**Calculated band gap, shear modulus, transverse speed of sound and bulk modulus of crystals that contain sulfur**

Below are 11 crystals that contain sulfur. Their band gap, shear modulus, transverse speed of sound and bulk modulus were calculated with PBEsol. The program was VASP.

```json
[
  {"crystal": "ZnIn2Se2S2 (Cmm2)", "band gap (eV)": 1.0, "shear modulus (GPa)": 21.54, "transverse speed of sound (km/s)": 2.1, "bulk modulus (GPa)": 41},
  {"crystal": "CdHgS2 (P-4m2)", "band gap (eV)": 0.2, "shear modulus (GPa)": 16.60, "transverse speed of sound (km/s)": 1.6, "bulk modulus (GPa)": 61},
  {"crystal": "Cs2RbKS6 (Cm)", "band gap (eV)": 1.4, "shear modulus (GPa)": 8.46, "transverse speed of sound (km/s)": 1.6, "bulk modulus (GPa)": 16},
  {"crystal": "Hg2SeS (P3m1)", "band gap (eV)": 0.0, "shear modulus (GPa)": 14.54, "transverse speed of sound (km/s)": 1.4, "bulk modulus (GPa)": 55},
  {"crystal": "CdHg3S4 (P-43m)", "band gap (eV)": 0.0, "shear modulus (GPa)": 16.05, "transverse speed of sound (km/s)": 1.5, "bulk modulus (GPa)": 61},
  {"crystal": "MgZn2SeS2 (Imm2)", "band gap (eV)": 2.0, "shear modulus (GPa)": 25.51, "transverse speed of sound (km/s)": 2.6, "bulk modulus (GPa)": 67},
  {"crystal": "Sn2SeS3 (R-3m)", "band gap (eV)": 0.6, "shear modulus (GPa)": 25.51, "transverse speed of sound (km/s)": 2.3, "bulk modulus (GPa)": 40},
  {"crystal": "Cd3PbSe2S2 (I4/mmm)", "band gap (eV)": 0.0, "shear modulus (GPa)": 31.80, "transverse speed of sound (km/s)": 2.1, "bulk modulus (GPa)": 70},
  {"crystal": "Be6TeS5 (Cm)", "band gap (eV)": 2.2, "shear modulus (GPa)": 60.05, "transverse speed of sound (km/s)": 4.4, "bulk modulus (GPa)": 88},
  {"crystal": "AlGa2Ag3S6 (P31c)", "band gap (eV)": 1.0, "shear modulus (GPa)": 28.90, "transverse speed of sound (km/s)": 2.4, "bulk modulus (GPa)": 85},
  {"crystal": "Ba2SO (P4/mmm)", "band gap (eV)": 1.5, "shear modulus (GPa)": 30.34, "transverse speed of sound (km/s)": 2.5, "bulk modulus (GPa)": 55}
]
```

Take the 3 crystals that contain cadmium. Their band gaps average 0.1 eV. The remaining crystals average 1.2 eV. Crystals with a higher transverse speed of sound mostly have a larger band gap as well. Not every pair follows the trend. For Sn2SeS3, the transverse speed of sound is 2.3 km/s and the band gap is 0.6 eV. For Cs2RbKS6, they are 1.6 km/s and 1.4 eV. So Sn2SeS3 has the higher transverse speed of sound but the smaller band gap.